Below: formation energy and mean nearest-neighbour distance for 8 crystals of space group P-3m1, as calculated with r2SCAN in VASP 6.6.1.

```
crystal      formation energy (eV/atom)  mean nearest-neighbour distance (Å)
V4AsPC2                           −0.73                                 2.17
Al2GaN3                           −1.07                                 2.04
Nb3SnPb2O9                        −2.17                                 2.19
AuPd5Sn6                          −0.44                                 2.75
Ta3Nb3C2S4                        −0.64                                 2.39
TiTa5C6                           −0.79                                 2.22
Mg2CrMoN4                         −0.95                                 2.08
ScAg3Bi2Se6                       −0.62                                 2.85
```

- The table showed a tendency for the formation energy to be higher in crystals whose mean nearest-neighbour distance was larger.
- Against this tendency, the formation energy of Nb3SnPb2O9 (−2.17 eV/atom) was lower than that of Mg2CrMoN4 (−0.95 eV/atom), even though Nb3SnPb2O9 had the larger mean nearest-neighbour distance (2.19 Å against 2.08 Å).
- The highest formation energy in the table was found for AuPd5Sn6, at −0.44 eV/atom. The lowest formation energy was that of Nb3SnPb2O9, at −2.17 eV/atom.
- The formation energy of V4AsPC2 (−0.73 eV/atom) differed clearly from that of Nb3SnPb2O9 (−2.17 eV/atom), even though their mean nearest-neighbour distance was nearly equal (2.17 Å and 2.19 Å).